### Table of maximum shift of a host atom and outward shift of the neighbours for point defects in crystals that contain selenium

Below are the maximum shift of a host atom and outward shift of the neighbours of 9 point defects in crystals that contain selenium. The values come from CHGNet 0.3.0 calculations done in the chgnet package, not from measurement.

| crystal | crystal structure | defect | max. shift of a host atom (Å) | mean outward shift of neighbours (Å) |
|---|---|---|---|---|
| Zn6TeSeS4 | P3m1 | Te-on-S antisite (site 4 of 4), cell of 36 atoms | 0.2 | 0.196 |
| ZnCd3SeS3 | R3m | Cd-on-Zn antisite, cell of 32 atoms | 0.2 | 0.171 |
| SnPb2Se3 | P-3m1 | Sn-on-Se antisite (next to 3 Pb and 3 Sn), cell of 24 atoms | 0.0 | 0.025 |
| ZnCd3Se2S2 | P3m1 | S-on-Se antisite (next to 3 Cd and 1 Zn), cell of 32 atoms | 0.1 | −0.105 |
| Bi4Te3Se3 | – | Te-on-Se antisite (3-fold site), sheet, cell of 20 atoms | 0.0 | −0.010 |
| Zn2Cd4Se5S | P3m1 | Se vacancy (site 3 of 5), cell of 35 atoms | 0.2 | 0.040 |
| ZrHf2Se3S3 | – | S vacancy (next to 1 Hf and 2 Zr), sheet, cell of 26 atoms | 0.2 | 0.204 |
| TaMoSe2S2 | – | Mo-on-Se antisite, sheet, cell of 36 atoms | 0.9 | 0.367 |
| Ga2CdSe4 | I-4 | Cd-on-Ga antisite (site 2 of 2), cell of 35 atoms | 0.2 | 0.209 |

The Mo-on-Se antisite in TaMoSe2S2 has the largest outward shift of the neighbours in the table, 0.367 Å, and the S-on-Se antisite in ZnCd3Se2S2 the smallest, −0.105 Å. In most cases, the crystal with the larger outward shift of the neighbours also has the larger maximum shift of a host atom. An example that does not fit is the Sn-on-Se antisite in SnPb2Se3, whose outward shift of the neighbours (0.025 Å) is larger than that of the S-on-Se antisite in ZnCd3Se2S2 (−0.105 Å), although its maximum shift of a host atom (0.0 Å) is smaller than that of the S-on-Se antisite in ZnCd3Se2S2 (0.1 Å).